The table lists the substitution energy and maximum gap near the Fermi level of 10 point defects in crystals that contain gallium, as calculated with r2SCAN in VASP.

| crystal | crystal structure | defect | substitution energy (eV) | max. gap near the Fermi level (eV) |
|---|---|---|---|---|
| GaB2As3 | P3m1 | Si-doped, cell of 24 atoms | 0.91 | 0.26 |
| GaCuSe2 | I-42d | Zn-doped, cell of 40 atoms | 0.56 | 0.46 |
| GaInHgTe4 | I-4 | Cd-doped, cell of 35 atoms | 0.77 | 1.05 |
| Ga2Ag2TeS3 | C2 | Br-doped, cell of 32 atoms | 1.36 | 1.09 |
| Al4Ga4As3P5 | Cm | Si-doped, cell of 32 atoms | 2.34 | 1.35 |
| InGaZnO4 | R3m | N-doped, cell of 28 atoms | 5.30 | 1.39 |
| MgScGaO4 | R3m | Ag-doped, cell of 28 atoms | 6.90 | 1.85 |
| Sc2GaIn2N5 | Cm | S-doped, cell of 30 atoms | 1.69 | 1.88 |
| NbGa2SbO8 | Cm | Sn-doped, cell of 48 atoms | 2.07 | 2.49 |
| ScAl2GaO6 | R3 | Sn-doped, cell of 40 atoms | 6.42 | 3.20 |

- Ag-doped MgScGaO4 has the highest substitution energy of the table, 6.90 eV, and Zn-doped GaCuSe2 the lowest, 0.56 eV.
- Crystals with a larger maximum gap near the Fermi level tend to have a higher substitution energy as well.
- S-doped Sc2GaIn2N5 does not follow this tendency. Compared with Si-doped Al4Ga4As3P5, it has the larger maximum gap near the Fermi level (1.88 eV against 1.35 eV), but the lower substitution energy (1.69 eV against 2.34 eV).
- Sn-doped NbGa2SbO8 is also an exception. Although a larger maximum gap near the Fermi level is recorded for Sn-doped NbGa2SbO8 than for N-doped InGaZnO4 (2.49 eV vs. 1.39 eV), a lower substitution energy is obtained for it (2.07 eV vs. 5.30 eV).

The energies listed are for neutral defects. Atoms are taken as exchanged with the pure elements.